A table of change in volume per atom and distance to the site's neighbours for point defects in crystals that contain selenium

For 16 point defects in crystals that contain selenium, the change in volume per atom and distance to the site's neighbours were computed with PBE+D3(BJ) in GPAW, and the results appear in the table.

| crystal | crystal structure | defect | change in volume (%) | mean distance to neighbours (Å) |
|---|---|---|---|---|
| Sn2SeS3 | P3m1 | 8.33% I | 4.6 | 3.0211 |
| InSe | P-6m2 | 25% Bi | 2.9 | 2.9916 |
| W3MoSe5S3 | P3m1 | Bi-doped, cell of 36 atoms | 1.3 | 2.8791 |
| GaInSe2 | R3m | 25% Pb, +2% biaxial strain in the (0001) plane | 2.0 | 2.8442 |
| W2Mo2Se3S5 | P3m1 | 16.7% I | 1.5 | 2.8316 |
| TiSe2 | CdI2 type | In-doped, cell of 27 atoms | 3.2 | 2.7019 |
| ZrSeS | P3m1 | As-doped, cell of 27 atoms | -1.4 | 2.6916 |
| HfSeS | P-3m1 | Zr-doped, cell of 24 atoms | 0.0 | 2.6701 |
| Al2SeS | P-6m2 | Sb-doped, −2.25% biaxial strain in the (0001) plane, cell of 32 atoms | 1.7 | 2.6664 |
| MoSeS | P3m1 | 8.33% Sb | 2.2 | 2.6460 |
| HfSe2 | CdI2 type | 12.5% P | -3.5 | 2.5536 |
| NbMo3SeS7 | P3m1 | P-doped, cell of 36 atoms | -0.2 | 2.4594 |
| In2SeS | P-6m2 | 6.25% Zn | -2.0 | 2.4475 |
| Ga2TeSe | P3m1 | As-doped, cell of 32 atoms | -2.3 | 2.4452 |
| WMo2Se6 | Cm | S-doped, cell of 27 atoms | -0.6 | 2.4084 |
| Ga8Te3Se4S | P3m1 | Al-doped, cell of 48 atoms | -0.1 | 2.3969 |

At one end of the range was Sn2SeS3 with 8.33% I, with a change in volume per atom of 4.6 %. At the other was HfSe2 with 12.5% P, with -3.5 %. The distance to the site's neighbours and the change in volume per atom tended to go up together in this table. The tendency did not hold for HfSe2 with 12.5% P and Al-doped Ga8Te3Se4S. Although HfSe2 with 12.5% P had the larger distance to the site's neighbours, 2.5536 Å against 2.3969 Å, its change in volume per atom was smaller (-3.5 % against -0.1 %). Although the distance to the site's neighbours of In-doped TiSe2 (2.7019 Å) was close to that of As-doped ZrSeS (2.6916 Å), their changes in volume per atom differed markedly, at 3.2 % and -1.4 %.